This table gives calculated values, not measured ones: the volumes per atom of 12 crystals of space group Pm, obtained with MACE-MPA-0+D3(BJ) in MACE 0.3.16. The calculations do not produce the mean atomic mass. It comes directly from the chemical formula.

```
crystal       mean atomic mass (u)  volume per atom (Å³)
Zn5Cd3O8                        50                  13.6
W3MoTe3Se5                     119                  22.1
Cd2Hg2TeSeS2                   112                  28.9
GaInSe2                         86                  27.3
TaVSe5                          90                  27.0
GaIn3P4                         67                  24.4
Bi2Sb2Te3Se3                   128                  30.1
Ge5Sn3                          90                  26.7
GaIn3As4                        89                  27.3
MoSeS                           69                  18.8
AlGaIn2N4                       48                  13.1
GaIn3N4                         59                  14.6
```

Crystals with a larger volume per atom mostly have a higher mean atomic mass as well. Counter to this tendency, the mean atomic mass of GaInSe2 (86 u) is lower than that of W3MoTe3Se5 (119 u), even though the volume per atom of GaInSe2 is larger (27.3 Å³ vs 22.1 Å³).

The 6 crystals that contain selenium have a mean volume per atom of 25.7 Å³, the others a mean of 19.9 Å³. In the series GaIn3N4 14.6 Å³, GaIn3P4 24.4 Å³, GaIn3As4 27.3 Å³, one element moves down its group from entry to entry, and the volume per atom increases every time.